The table below lists the Poisson's ratio, Young's modulus and mean nearest-neighbour distance of 6 crystals of three elements, calculated with RPBE in VASP.

```
crystal            Poisson's ratio  Young's modulus (GPa)  mean nearest-neighbour distance (Å)
Al4AsP3 (P-43m)             0.2495                  112.8                                2.416
Sc3AlN4 (Pm-3m)             0.1904                  356.6                                2.234
Zn2TeSe (P3m1)              0.2765                   57.3                                2.572
NaLaO2 (I4_1/amd)           0.3109                   88.4                                2.466
Al3As2P (I-4m2)             0.2456                  104.7                                2.455
Al2RhIr (P4/mmm)            0.3028                  240.6                                2.615
```

A larger mean nearest-neighbour distance tends to go with a higher Poisson's ratio, although the relation is not strict. The tendency does not hold for Zn2TeSe and NaLaO2: Zn2TeSe has the larger mean nearest-neighbour distance of the two, 2.572 Å against 2.466 Å, but its Poisson's ratio, 0.2765, is lower than that of NaLaO2, 0.3109. In terms of mean nearest-neighbour distance, NaLaO2 (2.466 Å) and Al3As2P (2.455 Å) are almost indistinguishable. Their Poisson's ratio, however, is 0.3109 and 0.2456 respectively.